Here 6 crystals of four elements are listed with effective hole mass, band gap and effective electron mass. These values were calculated in GPAW 26.7.0 with r2SCAN+D3(BJ). Relaxation of the structures was done separately, with PBE+D3(BJ).

```
crystal      structure  hole mass (mₑ)  band gap (eV)  electron mass (mₑ)
Na2CaH2Cl2      P4/mmm             1.2          3.166                0.63
AlGa4In3Te8       P3m1             0.2          0.518                0.31
LiS2ClO2          Imm2             1.5          2.268                2.06
Si3Ge3As2P4         Cm             0.3          0.595                0.30
InPTe2S2            C2             0.6          0.453                0.40
K2CaH2Cl2       P4/mmm             1.7          4.004                0.83
```

The band gap ranges from 0.453 eV for InPTe2S2 to 4.004 eV for K2CaH2Cl2. A larger effective hole mass mostly goes with a larger band gap. This is a tendency, not a strict rule. Compare LiS2ClO2 with Na2CaH2Cl2. The effective hole mass of LiS2ClO2 is larger: 1.5 mₑ against 1.2 mₑ. The band gap of LiS2ClO2 is smaller: 2.268 eV against 3.166 eV. Averaged over the 3 crystals that contain chlorine, the band gap is 3.146 eV. Averaged over the others, it is 0.522 eV. These results say nothing about whether each crystal can be synthesized. Some of the crystals exist only on paper.